**Crystals of space group Pmmm that contain copper, calculated Poisson's ratio, longitudinal speed of sound and lattice parameter b**

For 8 crystals of space group Pmmm that contain copper, the Poisson's ratio, longitudinal speed of sound and lattice parameter b were calculated at the EAM level in LAMMPS. The results are tabulated below.

```
crystal      Poisson's ratio  longitudinal speed of sound (km/s)  b (Å)
TaCuAgPt                0.39                                3.81  4.655
CuPd3                   0.38                                4.66  3.809
CoCu2Pt                 0.36                                4.25  3.641
NiCu7Ag2Pt2             0.36                                3.58  3.795
Al5Cu                   0.33                                6.25  4.005
CoCu3                   0.31                                4.79  3.607
CoNiCu2                 0.30                                5.15  3.597
CoNi2Cu3                0.29                                5.02  3.565
```

In most cases, the crystals with the higher Poisson's ratio also showed the larger lattice parameter b. CoCu2Pt and Al5Cu went against this trend. CoCu2Pt had the higher Poisson's ratio of the two (0.36 against 0.33), yet its lattice parameter b was smaller: 3.641 Å against 4.005 Å.